# Crystals of space group C222 that contain oxygen: volume per atom, minimum direct gap and lattice parameter c

This report covers 8 crystals of space group C222 that contain oxygen. Their volume per atom, minimum direct gap and lattice parameter c were obtained from PBE calculations carried out with GPAW.

| crystal | volume per atom (Å³) | minimum direct gap (eV) | c (Å) |
|---|---|---|---|
| Hf3TiO8 | 13.71 | 2.99 | 5.6205 |
| ZrHf2TiO8 | 13.73 | 2.98 | 5.6212 |
| ZrHfTi2O8 | 13.06 | 2.24 | 5.5437 |
| HfSi2O6 | 17.50 | 5.20 | 6.0466 |
| GePb2O6 | 22.69 | 0.76 | 6.7231 |
| Zr3TiO8 | 13.77 | 2.93 | 5.6108 |
| TiGe2O6 | 18.31 | 3.84 | 6.1151 |
| Zr2GeO6 | 22.64 | 4.61 | 6.5715 |

GePb2O6 has the largest lattice parameter c in the table, at 6.7231 Å, and ZrHfTi2O8 has the smallest lattice parameter c, at 5.5437 Å. Most crystals with a larger volume per atom also show a larger lattice parameter c, but this holds as a tendency rather than a rule. The tendency does not hold for Zr3TiO8 and Hf3TiO8. The volume per atom of Zr3TiO8 is larger, 13.77 Å³ compared with 13.71 Å³, but its lattice parameter c, 5.6108 Å, is smaller than that of Hf3TiO8, 5.6205 Å. For the 3 crystals that contain germanium, the lattice parameter c averages 6.4699 Å, compared with 5.6886 Å for all the others.